The table lists the elastic constant C13, elastic constant C33 and elastic constant C44 of 10 crystals that contain yttrium, calculated with SevenNet-0 in SevenNet 0.13.0.

```
crystal   structure  C13 (GPa)  C33 (GPa)  C44 (GPa)
LaYGa2O6      P-3m1     135.89        210       88.6
YTaO4        I4_1md     120.16        358       67.5
YFePt4        P-6m2     119.91        303       34.5
YScN2        P4/nmm     108.89        323      100.6
LuY2ScO6       P3m1     108.36        176       69.2
KYHf2O6      P4/mmm     102.34        362       61.5
PrYO2F2         R3m      80.12        172       62.4
Y2Al8Co      P4/mmm      58.63        132       31.4
CaYAsS       P4/mmm      27.25        118       27.5
NaYBi        I4/mmm      15.88         35        3.7
```

Where the elastic constant C13 is higher, the elastic constant C44 tends to be higher as well. An exception: YTaO4 has a higher elastic constant C13 than YScN2 (120.16 GPa against 108.89 GPa), and still its elastic constant C44 of 67.5 GPa is lower than that of YScN2, 100.6 GPa.

The tendency fails for YFePt4 and LuY2ScO6 too. With 119.91 GPa against 108.36 GPa, the elastic constant C13 of YFePt4 is higher, yet its elastic constant C44, 34.5 GPa, is lower than the 69.2 GPa found for LuY2ScO6. Split the table: 5 crystals contain oxygen, with a mean elastic constant C44 of 69.8 GPa. The others average 39.5 GPa. At 100.6 GPa, the elastic constant C44 of YScN2 is the highest. At 3.7 GPa, that of NaYBi is the lowest. These results say nothing about whether each crystal can be made. Some exist only on paper.